**Mean nearest-neighbour distance and density across a set of crystals that contain tungsten**

Using the unnamed code with r2SCAN, I calculated the mean nearest-neighbour distance and density of 7 crystals that contain tungsten, as listed below. The mean atomic mass did not need a calculation and simply followed from the chemical formula.

| crystal | structure | mean nearest-neighbour distance (Å) | density (g/cm³) | mean atomic mass (u) |
|---|---|---|---|---|
| Re3WTe4S4 | R3m | 2.4951 | 8.742 | 115.09 |
| Co5W | Amm2 | 2.4465 | 11.483 | 79.75 |
| HfNbW2N4 | P3m1 | 2.1612 | 13.588 | 86.89 |
| HfWO4 | Cmmm | 2.0275 | 9.876 | 71.05 |
| W5Mo3 | P4/mmm | 2.7370 | 15.857 | 150.88 |
| TiW7 | Im-3m | 2.7401 | 17.495 | 166.84 |
| WSiC2 | P3m1 | 1.9251 | 8.526 | 58.99 |

- Crystals with a higher mean atomic mass mostly had a larger mean nearest-neighbour distance as well.
- One exception was HfNbW2N4: its mean atomic mass was higher than that of Co5W (86.89 u against 79.75 u), yet its mean nearest-neighbour distance was smaller (2.1612 Å against 2.4465 Å).
- Of all the crystals in the table, TiW7 came out with the largest mean nearest-neighbour distance, 2.7401 Å, while WSiC2 came out with the smallest mean nearest-neighbour distance, 1.9251 Å.